Band gap, mean nearest-neighbour distance and formation energy of crystals that contain sodium

We calculate the band gap, mean nearest-neighbour distance and formation energy of 16 crystals that contain sodium with PBE, using the unnamed code, and collect the results below.

| crystal | structure | band gap (eV) | mean nearest-neighbour distance (Å) | formation energy (eV/atom) |
|---|---|---|---|---|
| KNaInHg | P4/nmm | 0.0 | 3.482 | -0.102 |
| Na2Pb7 | P-3m1 | 0.0 | 3.388 | -0.022 |
| NaSrInHg | P4/nmm | 0.0 | 3.377 | -0.316 |
| Na6BiAs | P4/mmm | 0.0 | 3.194 | -0.364 |
| NaScBi2Sb2 | Pm | 0.0 | 3.150 | -0.305 |
| Na6ZnSn2 | C2/m | 0.0 | 3.007 | -0.169 |
| NaSbSe2 | Pmmn | 0.2 | 2.862 | -0.628 |
| K2NaAlP2 | Ibam | 1.5 | 2.799 | -0.573 |
| BaNa2Si4 | Ima2 | 1.0 | 2.710 | -0.179 |
| Na6AgAuO4 | Cmmm | 1.7 | 2.173 | -1.057 |
| Na2CoRuO4 | C2/m | 0.0 | 2.132 | -1.147 |
| Ba2NaLaTi4O12 | P4/mmm | 1.8 | 2.128 | -3.046 |
| NaZr2BiO6 | Amm2 | 3.3 | 2.091 | -2.557 |
| NaLiTa2O6 | R32 | 3.0 | 2.037 | -2.650 |
| NaLi3Nb2Sb2O12 | R3 | 2.6 | 2.003 | -2.050 |
| NaLiI6O16 | P-4 | 3.1 | 1.893 | -0.558 |

KNaInHg has the largest mean nearest-neighbour distance in the table, at 3.482 Å, and NaLiI6O16 the smallest, at 1.893 Å. Crystals with a larger mean nearest-neighbour distance mostly have a smaller band gap. One exception is NaSbSe2 compared with Na2CoRuO4. Its mean nearest-neighbour distance is larger (2.862 Å against 2.132 Å), while its band gap is larger (0.2 eV against 0.0 eV). Na6AgAuO4 and Na2CoRuO4 agree closely in mean nearest-neighbour distance at 2.173 Å and 2.132 Å, but their band gaps of 1.7 eV and 0.0 eV are clearly apart.